Summary of shear modulus and Poisson's ratio for crystals that contain tantalum

The shear modulus and Poisson's ratio of 15 crystals that contain tantalum were calculated with the unnamed plane-wave code at the r2SCAN level and are collected in the table. Unlike the other columns, the mean atomic mass comes straight from the formula rather than from the calculations.

```
crystal                shear modulus (GPa)  mean atomic mass (u)  Poisson's ratio
MgTaVO6 (Amm2)                        21.4                 39.13             0.35
TaCu3S4 (I-42m)                       23.0                 62.48             0.38
Sr3TaGa3Si2O14 (P321)                 50.7                 40.57             0.29
TiTaSi2 (R-3m)                        53.4                 71.25             0.33
Ta2AlCu (P4/mmm)                      74.1                113.11             0.32
LiTaO3 (R3c)                          93.0                 47.18             0.22
TaAlPb2O6 (Fm-3m)                    100.6                 71.83             0.28
TaAlCo2 (P4/mmm)                     105.7                 81.45             0.29
Ti2TaRu3 (P4/mmm)                    109.3                 96.65             0.30
TaNbC2 (P-6m2)                       117.1                 74.47             0.32
TaAl2Ru3 (P4/mmm)                    128.1                 89.69             0.27
TaNbC (P-3m1)                        132.4                 95.29             0.28
ZrTaN2 (P-6m2)                       174.5                 75.05             0.26
Hf2TaNbC4 (P4/mmm)                   216.5                 84.86             0.20
TaNbN2 (Pc)                          257.4                 75.47             0.20
```

At the top end, TaNbN2 reaches a shear modulus of 257.4 GPa, and at the bottom end MgTaVO6 has 21.4 GPa. Crystals with a higher Poisson's ratio tend to have a lower shear modulus.

One exception is TaNbC2, whose Poisson's ratio of 0.32 is higher than the 0.22 of LiTaO3, whilst its shear modulus, 117.1 GPa, is higher than 93.0 GPa. Likewise, Ta2AlCu has a higher Poisson's ratio than Sr3TaGa3Si2O14 (0.32 and 0.29 respectively), although the shear modulus of Ta2AlCu, 74.1 GPa, is higher than that of Sr3TaGa3Si2O14, 50.7 GPa.